Calculated minimum direct gaps of crystals of four elements

This table holds calculated minimum direct gaps for 6 crystals of four elements, obtained with HSE06+D4 in the unnamed plane-wave code. Structural relaxation had been done separately, with PBEsol. Unlike the other columns, the mean atomic mass was fixed by the formula alone.

```json
[
  {"crystal": "Cu3PSe2S2", "structure": "C2", "minimum direct gap (eV)": 1.5, "mean atomic mass (u)": 55.46},
  {"crystal": "Ga2In2AsP3", "structure": "Cm", "minimum direct gap (eV)": 1.5, "mean atomic mass (u)": 67.12},
  {"crystal": "Al2In4As3P3", "structure": "Cm", "minimum direct gap (eV)": 1.6, "mean atomic mass (u)": 69.24},
  {"crystal": "GaIn2As2P", "structure": "Cm", "minimum direct gap (eV)": 1.0, "mean atomic mass (u)": 80.03},
  {"crystal": "Al2In4Sb3P3", "structure": "Cm", "minimum direct gap (eV)": 0.8, "mean atomic mass (u)": 80.95},
  {"crystal": "SrCaSbI", "structure": "P4/mmm", "minimum direct gap (eV)": 0.2, "mean atomic mass (u)": 94.09}
]
```

A higher mean atomic mass tended to go with a smaller minimum direct gap. This did not hold for Al2In4As3P3 and Cu3PSe2S2. Al2In4As3P3 had a higher mean atomic mass (69.24 u, against 55.46 u for Cu3PSe2S2), and yet its minimum direct gap was larger: 1.6 eV against 1.5 eV. Of all entries, the minimum direct gap was largest for Al2In4As3P3 (1.6 eV) and smallest for SrCaSbI (0.2 eV). For the crystals that contain arsenic, 3 in all, the mean minimum direct gap came to 1.4 eV. The others averaged 0.8 eV.

The calculations gave no answer on whether each of these crystals can be made. Some have been described only on paper.